**Crystals that contain cobalt, computed degree of spin polarisation near the Fermi level, density of states near the Fermi level and maximum atomic spin moment**

Calculations with AM05 in Quantum ESPRESSO gave degree of spin polarisation near the Fermi level, density of states near the Fermi level and maximum atomic spin moment for 13 crystals that contain cobalt. The results are listed below. Before these calculations, the structures had been relaxed with PBE. Unlike the other values, the mean atomic mass is fixed by the formula.

```
crystal   structure  mean atomic mass (u)  degree of spin polarisation (%)  DOS within 0.2 eV of the Fermi level (states/eV per atom)  max. spin moment of an atom (μB)
Co3Ir          R-3m                  92.3                            42.64                                                       1.24                             1.840
Co3Rh          R-3m                  69.9                            54.87                                                       1.18                             1.883
TaCoMo         P3m1                 111.9                             6.48                                                       1.16                             1.468
Co3Pd          R-3m                  70.8                            70.63                                                       1.14                             1.874
TaCoRe         P3m1                 142.0                            44.91                                                       1.12                             1.626
Co3Cu          R-3m                  60.1                            69.06                                                       1.01                             1.745
TaCrCo         P3m1                  97.3                             1.55                                                       0.98                             1.538
LaMnCo         Imma                  84.3                            16.61                                                       0.95                             2.765
Co3Cu2         P3m1                  60.8                            60.64                                                       0.84                             1.731
Co6WMo        P-6m2                  79.2                             3.79                                                       0.83                             0.316
LuCoNiO4        R3m                  50.9                            76.52                                                       0.62                             1.457
FeCoB2       Pmn2_1                  34.1                            67.02                                                       0.61                             1.204
Fe3CoB4        Imm2                  33.7                            58.59                                                       0.61                             1.544
```

The degree of spin polarisation near the Fermi level is highest for LuCoNiO4 (76.52 %) and lowest for TaCrCo (1.55 %). Where the degree of spin polarisation near the Fermi level is higher, the mean atomic mass is mostly lower.

Co3Pd and Fe3CoB4 break the trend. The degree of spin polarisation near the Fermi level is higher for Co3Pd (70.63 %) than for Fe3CoB4 (58.59 %). The mean atomic mass is higher for Co3Pd (70.8 u) than for Fe3CoB4 (33.7 u). TaCoRe and Co6WMo likewise do not follow the tendency. For TaCoRe, the degree of spin polarisation near the Fermi level is 44.91 %. For Co6WMo, it is 3.79 %. The mean atomic mass is 142.0 u for TaCoRe and 79.2 u for Co6WMo. So TaCoRe has the higher degree of spin polarisation near the Fermi level, but its mean atomic mass is higher. Of the crystals in the table, 3 contain tantalum. Mean degree of spin polarisation near the Fermi level of this group: 17.65 %. Mean degree of spin polarisation near the Fermi level of the others: 52.04 %.